## Distance to the site's neighbours, change in volume per atom and maximum gap near the Fermi level of point defects in crystals that contain sulfur

Calculated with rVV10 in the unnamed code: distance to the site's neighbours, change in volume per atom and maximum gap near the Fermi level of 9 point defects in crystals that contain sulfur.

| crystal | crystal structure | defect | mean distance to neighbours (Å) | change in volume (%) | max. gap near the Fermi level (eV) |
|---|---|---|---|---|---|
| SiS2 | CdI2 type | Ge-doped, cell of 27 atoms | 2.4198 | 1.19 | 1.06 |
| GaS | R-3m | Hg-doped, cell of 28 atoms | 2.6149 | 0.81 | 0.74 |
| Ge4TeSeS2 | Pm | Bi-doped, cell of 32 atoms | 2.8623 | 0.51 | 0.25 |
| W2Se3S | P3m1 | Cl-doped, cell of 24 atoms | 2.5750 | 0.27 | 0.61 |
| GeSb2Te2S2 | R3m | 7.14% Cl | 3.1691 | -0.34 | 0.49 |
| GeS2 | P4_2/nmc | Zn-doped, cell of 24 atoms | 2.3272 | -0.76 | 0.76 |
| SnS2 | CdI2 type | Ca-doped, cell of 27 atoms | 2.7701 | -1.12 | 0.49 |
| HfS2 | CdI2 type | Pd-doped, cell of 27 atoms | 2.4852 | -1.55 | 0.61 |
| CdSn5S6 | Pm | Ga-doped, cell of 24 atoms | 2.6002 | -2.35 | 0.33 |

The table shows a tendency: a larger distance to the site's neighbours goes mostly with a smaller maximum gap near the Fermi level. The tendency does not always hold. For Hg-doped GaS, the distance to the site's neighbours is larger than for Cl-doped W2Se3S (2.6149 Å against 2.5750 Å), and still its maximum gap near the Fermi level is larger (0.74 eV against 0.61 eV). The distance to the site's neighbours of Hg-doped GaS (2.6149 Å) hardly differs from that of Ga-doped CdSn5S6 (2.6002 Å). Their maximum gap near the Fermi level, at 0.74 eV and 0.33 eV, differs a good deal.